Mean nearest-neighbour distance, density and formation energy of crystals that contain ruthenium

The mean nearest-neighbour distance, density and formation energy shown here were obtained from r2SCAN calculations in the unnamed code for 8 crystals that contain ruthenium. The mean atomic mass was not calculated in the runs. It was worked out from the chemical formula.

| crystal | structure | mean nearest-neighbour distance (Å) | density (g/cm³) | mean atomic mass (u) | formation energy (eV/atom) |
|---|---|---|---|---|---|
| V2RuWO10 | Pmn2_1 | 1.752 | 4.201 | 39 | -1.95 |
| RuO2 | rutile | 1.934 | 7.088 | 44 | -1.18 |
| LaAl2RuO6 | R32 | 1.975 | 6.187 | 39 | -2.62 |
| HfRu2PbO6 | P4/mmm | 2.096 | 9.678 | 68 | -1.33 |
| TiPtRuSi2 | I-4m2 | 2.450 | 8.810 | 80 | -0.68 |
| Al3PtRhRu | P4mm | 2.566 | 9.807 | 80 | -1.03 |
| BaCuRuAs2 | I-4m2 | 2.634 | 7.027 | 90 | -0.62 |
| Sc4Al3Ru | Im-3m | 2.882 | 4.076 | 45 | -0.55 |

Crystals with a higher formation energy tended to have a larger mean nearest-neighbour distance as well. An exception to this was V2RuWO10: its formation energy (-1.95 eV/atom) was higher than that of LaAl2RuO6 (-2.62 eV/atom), but its mean nearest-neighbour distance (1.752 Å) was smaller than that of LaAl2RuO6 (1.975 Å). Splitting the table into the 4 crystals that contain oxygen and the rest gave a mean formation energy of -1.77 eV/atom for the first group and -0.72 eV/atom for the second.

These calculations did not show whether all of these crystals can actually be made, and some of them exist only on paper.